## Calculated elastic constant C13, elastic constant C11, elastic constant C44 and effective hole mass for crystals that contain barium

The table below lists the elastic constant C13, elastic constant C11, elastic constant C44 and effective hole mass of 6 crystals that contain barium, all calculated with PBE in CP2K.

| crystal | structure | C13 (GPa) | C11 (GPa) | C44 (GPa) | hole mass (mₑ) |
|---|---|---|---|---|---|
| Ba2NbAlO6 | P4/mmm | 96.27 | 285 | 119.57 | 1.43 |
| BaPbO2 | P4/mmm | 46.11 | 125 | 36.84 | 0.18 |
| BaSrSO | R3m | 32.30 | 78 | 32.77 | 0.64 |
| BaTiO3 | R3m | 20.29 | 220 | 32.29 | 1.55 |
| Ba3Sc2S6 | I4/mmm | 24.41 | 83 | 17.78 | 0.62 |
| BaCaO2 | P-6m2 | 23.54 | 129 | 11.99 | 0.85 |

As a general pattern, the effective hole mass tends to be larger where the elastic constant C11 is higher. Some crystals may not follow it. Looking closely, BaPbO2 and BaSrSO do not fit the pattern. The elastic constant C11 is 125 GPa for BaPbO2 and 78 GPa for BaSrSO, while the effective hole mass is 0.18 mₑ for BaPbO2 and 0.64 mₑ for BaSrSO, so the effective hole mass of BaPbO2 is smaller. Among these crystals, BaTiO3 has the largest effective hole mass (1.55 mₑ). The smallest value, 0.18 mₑ, is found for BaPbO2.